## Table of net spin moment per atom, density and volume per atom: crystals that contain iron

The table lists the net spin moment per atom, density and volume per atom of 20 crystals that contain iron, calculated with PBEsol in the unnamed plane-wave code.

```
crystal             net moment per atom (μB)  density (g/cm³)  volume per atom (Å³)
TaNb5Fe7 (R3m)                           0.6            9.815                 13.49
MnFe2Ni9 (P-3m1)                         1.2            9.003                 10.68
CaZn5CdFe5 (P3m1)                        0.9            7.071                 14.85
Mn2Fe3Ni4Pt3 (Pm)                        1.4           12.435                 12.21
Mn3Fe6Si2Ge (Immm)                       0.8            8.137                 10.69
Fe2Co3Au3 (P4mm)                         1.3           13.745                 13.28
Fe4Ni7Pt5 (Cmm2)                         1.2           13.580                 12.30
Fe4Ni7Pt5 (P-4m2)                        1.2           13.615                 12.27
Y2Fe3Ru3Si4 (P2/m)                       0.3            7.183                 14.66
Sr2FeTeO6 (I4/m)                         0.4            5.963                 12.66
Fe4Ni (C2/m)                             2.0            8.563                 10.94
KZr2FeO6 (Amm2)                          0.5            4.442                 13.96
Mn5Fe5Si2B4 (Cm)                         1.0            7.114                  9.53
Fe2Ni (I4/mmm)                           1.8            8.695                 10.85
FeSeO4 (Cmcm)                            0.3            5.072                 10.85
FeAl2O4 (spinel)                         0.0            4.306                  9.57
FeNi (C2/c)                              1.6            8.799                 10.81
Fe5Ni4Pt3 (Pm)                           1.4           12.592                 12.08
LaAl2FeO6 (I-42m)                        0.5            5.733                  9.98
La2AlFeO6 (P4/mmm)                       0.1            6.992                 10.84
```

The density and the net spin moment per atom mostly rise together across the table. The tendency fails for Fe4Ni7Pt5 (Cmm2) and Fe4Ni. Although Fe4Ni7Pt5 (Cmm2) has the higher density, 13.580 g/cm³ against 8.563 g/cm³, its net spin moment per atom of 1.2 μB is smaller than the 2.0 μB of Fe4Ni. Fe4Ni7Pt5 (P-4m2) is a further exception. Its density is higher than that of Fe2Ni (13.615 g/cm³ against 8.695 g/cm³), yet its net spin moment per atom is smaller than that of Fe2Ni (1.2 μB against 1.8 μB).